### Data brief on films that contain phosphorus: density of states near the Fermi level and work function

I ran LDA calculations in VASP 6.6.1 on 10 films that contain phosphorus, and the table below collects their density of states near the Fermi level and work function. The crystal structures were relaxed beforehand with PBE.

```
crystal        crystal structure                    film  DOS within 0.2 eV of the Fermi level (states/eV per atom)  work function (eV)
TaP(11-20)               WC type                  11.6 Å                                                       0.49                4.47
Al2AsP(11-20)               R-3m                  16.4 Å                                                       0.37                4.89
SnP(11-20)                 P-3m1                   4.2 Å                                                       0.47                4.67
Pb2PF(11-20)                R-3m                   6.2 Å                                                       0.29                4.53
Zr2CoP(010)               P2_1/m                   7.3 Å                                                       0.91                3.82
Sc3PSe2(110)                   –  12 Å, P at the surface                                                       0.62                4.01
MoP(11-20)               WC type                   8.1 Å                                                       0.95                4.83
CsMn2P2(101)              I4/mmm                   7.4 Å                                                       0.56                3.99
Nb2AsP(010)                 Imm2                   5.2 Å                                                       0.96                4.66
NbP(11-20)               WC type                  10.0 Å                                                       0.59                4.31
```

In this table, the density of states near the Fermi level and the work function show no clear relation. Al2AsP(11-20) has the largest work function here (4.89 eV), while Zr2CoP(010) has the smallest (3.82 eV).